Defect formation energy, maximum shift of a host atom and density of states near the Fermi level across point defects in crystals that contain platinum

Calculated values of defect formation energy, maximum shift of a host atom and density of states near the Fermi level for 11 point defects in crystals that contain platinum follow. All runs used PBE+D3(BJ) in VASP 6.6.1.

```
crystal      crystal structure                                                                      defect  defect formation energy (eV)  max. shift of a host atom (Å)  DOS within 0.4 eV of the Fermi level (states/eV per atom)
TaPtSe2S2                P-3m1                                                 S vacancy, cell of 23 atoms                           2.0                            0.0                                                      0.405
Pt4Se5S3                  P3m1                                  Se vacancy (site 2 of 5), cell of 35 atoms                           2.0                            0.1                                                      0.250
Pt3Se4S2                    R3                                   S vacancy (site 2 of 2), cell of 35 atoms                           1.9                            0.1                                                      0.248
PtAs2                    P-3m1                                         As-on-Pt antisite, cell of 27 atoms                           0.3                            0.1                                                      0.447
TiPt2Se6                 P-3m1                                                Ti vacancy, cell of 35 atoms                           4.8                            0.1                                                      0.298
Pt4Te4Se3S                P3m1                                           Cu interstitial, cell of 37 atoms                           1.0                            0.2                                                      0.376
Zr2Pt3Se7S3               P3m1                                 Zr vacancy (next to 6 Se), cell of 44 atoms                           6.9                            0.3                                                      0.318
TiPtSe4                  P-3m1                                 Se vacancy (next to 3 Ti), cell of 23 atoms                           2.9                            0.3                                                      0.451
TaPt3Se7S                 P3m1                            S-on-Se antisite (site 5 of 7), cell of 36 atoms                          -0.6                            0.3                                                      0.307
PtSe2                CdI2 type  H interstitial, +1.5% biaxial strain in the (0001) plane, cell of 28 atoms                           0.8                            0.5                                                      0.278
ZrPtTeSe3                 P3m1                                           Zr interstitial, cell of 25 atoms                          -1.4                            2.7                                                      0.444
```

The Se vacancy in TiPtSe4 has the highest density of states near the Fermi level in the table (0.451 states/eV per atom), and the S vacancy in Pt3Se4S2 has the lowest (0.248 states/eV per atom). Maximum shift of a host atom and density of states near the Fermi level show no clear relation in this table. All defects are neutral. Their energies refer to exchange of atoms with the pure elements.